Crystals that contain gallium and their shear modulus, density, Poisson's ratio and mean nearest-neighbour distance

Below are 11 crystals that contain gallium. Their shear modulus, density, Poisson's ratio and mean nearest-neighbour distance were calculated with GFN1-xTB. The program was tblite 0.8.0. Whether all of these crystals can be made is not answered by such calculations. Some of them have only been studied on paper.

| crystal | structure | shear modulus (GPa) | density (g/cm³) | Poisson's ratio | mean nearest-neighbour distance (Å) |
|---|---|---|---|---|---|
| Al2Ga5As6P | R3m | 29 | 4.52 | 0.2734 | 2.455 |
| AlGa2In2AsP4 | Cm | 32 | 4.21 | 0.3007 | 2.426 |
| Al2Ga2InP5 | Imm2 | 35 | 3.40 | 0.2891 | 2.423 |
| GaAl3As4 | Pmm2 | 28 | 4.20 | 0.3085 | 2.425 |
| Ga4SbAsP2 | Cm | 31 | 4.59 | 0.2830 | 2.466 |
| GaAl3As4 | P-43m | 28 | 4.21 | 0.3091 | 2.427 |
| AlGaIn3P5 | Cm | 31 | 4.08 | 0.3068 | 2.456 |
| Al3Ga3As5P | Cm | 30 | 4.26 | 0.2923 | 2.421 |
| Al3Ga2As5 | R3m | 29 | 4.37 | 0.3014 | 2.438 |
| Ga4SbAsP2 | I-42m | 32 | 4.60 | 0.2851 | 2.484 |
| Ga5SbAs3P | Cm | 30 | 4.90 | 0.2830 | 2.488 |

As a rule, a higher Poisson's ratio goes with a lower density in this table. The tendency does not hold for GaAl3As4 (P-43m) and Al2Ga2InP5. The Poisson's ratio of GaAl3As4 (P-43m) is 0.3091, that of Al2Ga2InP5 is 0.2891. The density of GaAl3As4 (P-43m) is 4.21 g/cm³, that of Al2Ga2InP5 is 3.40 g/cm³, so it is higher for GaAl3As4 (P-43m). Ga4SbAsP2 (I-42m) and Al2Ga5As6P also depart from the tendency: Ga4SbAsP2 (I-42m) has the higher Poisson's ratio (0.2851 against 0.2734), yet its density is higher (4.60 g/cm³ against 4.52 g/cm³). The Poisson's ratio ranges from 0.2734 for Al2Ga5As6P to 0.3091 for GaAl3As4 (P-43m).